# Calculated maximum atomic spin moment, density of states near the Fermi level and degree of spin polarisation near the Fermi level of crystals that contain nickel

The following table gathers 13 crystals that contain nickel, together with their maximum atomic spin moment, density of states near the Fermi level and degree of spin polarisation near the Fermi level as calculated at the LAK level in VASP. The mean atomic mass is included for comparison. It follows from the formula rather than from any calculation.

```json
[
  {"crystal": "Fe2NiSn (F-43m)", "mean atomic mass (u)": 72, "max. spin moment of an atom (μB)": 3.13, "DOS within 0.2 eV of the Fermi level (states/eV per atom)": 0.39, "degree of spin polarisation (%)": 23.10},
  {"crystal": "GaNi3 (Cu3Au type)", "mean atomic mass (u)": 61, "max. spin moment of an atom (μB)": 0.43, "DOS within 0.2 eV of the Fermi level (states/eV per atom)": 0.46, "degree of spin polarisation (%)": 43.28},
  {"crystal": "Ni2Ru2SiGe (P4mm)", "mean atomic mass (u)": 70, "max. spin moment of an atom (μB)": 1.39, "DOS within 0.2 eV of the Fermi level (states/eV per atom)": 0.31, "degree of spin polarisation (%)": 53.69},
  {"crystal": "LaNi5 (P6/mmm)", "mean atomic mass (u)": 72, "max. spin moment of an atom (μB)": 0.61, "DOS within 0.2 eV of the Fermi level (states/eV per atom)": 0.69, "degree of spin polarisation (%)": 55.34},
  {"crystal": "CoNiSi (half-Heusler)", "mean atomic mass (u)": 49, "max. spin moment of an atom (μB)": 2.01, "DOS within 0.2 eV of the Fermi level (states/eV per atom)": 0.94, "degree of spin polarisation (%)": 58.50},
  {"crystal": "Fe2Ni (antifluorite)", "mean atomic mass (u)": 57, "max. spin moment of an atom (μB)": 3.19, "DOS within 0.2 eV of the Fermi level (states/eV per atom)": 0.65, "degree of spin polarisation (%)": 60.30},
  {"crystal": "Co2NiIr (P3m1)", "mean atomic mass (u)": 92, "max. spin moment of an atom (μB)": 2.08, "DOS within 0.2 eV of the Fermi level (states/eV per atom)": 0.77, "degree of spin polarisation (%)": 62.00},
  {"crystal": "Fe3Ni2Pt (P4/mmm)", "mean atomic mass (u)": 80, "max. spin moment of an atom (μB)": 3.23, "DOS within 0.2 eV of the Fermi level (states/eV per atom)": 0.73, "degree of spin polarisation (%)": 63.76},
  {"crystal": "Ni3Pt (P2/m)", "mean atomic mass (u)": 93, "max. spin moment of an atom (μB)": 0.95, "DOS within 0.2 eV of the Fermi level (states/eV per atom)": 0.82, "degree of spin polarisation (%)": 64.88},
  {"crystal": "AlCoNi (half-Heusler)", "mean atomic mass (u)": 48, "max. spin moment of an atom (μB)": 2.04, "DOS within 0.2 eV of the Fermi level (states/eV per atom)": 1.15, "degree of spin polarisation (%)": 66.22},
  {"crystal": "Ni3Pt (Cu3Au type)", "mean atomic mass (u)": 93, "max. spin moment of an atom (μB)": 1.00, "DOS within 0.2 eV of the Fermi level (states/eV per atom)": 1.13, "degree of spin polarisation (%)": 76.06},
  {"crystal": "Ni2H (R-3m)", "mean atomic mass (u)": 39, "max. spin moment of an atom (μB)": 0.58, "DOS within 0.2 eV of the Fermi level (states/eV per atom)": 1.19, "degree of spin polarisation (%)": 76.49},
  {"crystal": "FeNi (CsCl type)", "mean atomic mass (u)": 57, "max. spin moment of an atom (μB)": 3.24, "DOS within 0.2 eV of the Fermi level (states/eV per atom)": 1.43, "degree of spin polarisation (%)": 79.76}
]
```

As a rule, though not without exceptions, the crystals whose density of states near the Fermi level is higher are also those whose degree of spin polarisation near the Fermi level is higher. Contrary to this tendency, CoNiSi has a higher density of states near the Fermi level than Fe3Ni2Pt (0.94 states/eV per atom against 0.73 states/eV per atom), while its degree of spin polarisation near the Fermi level is lower (58.50 % against 63.76 %).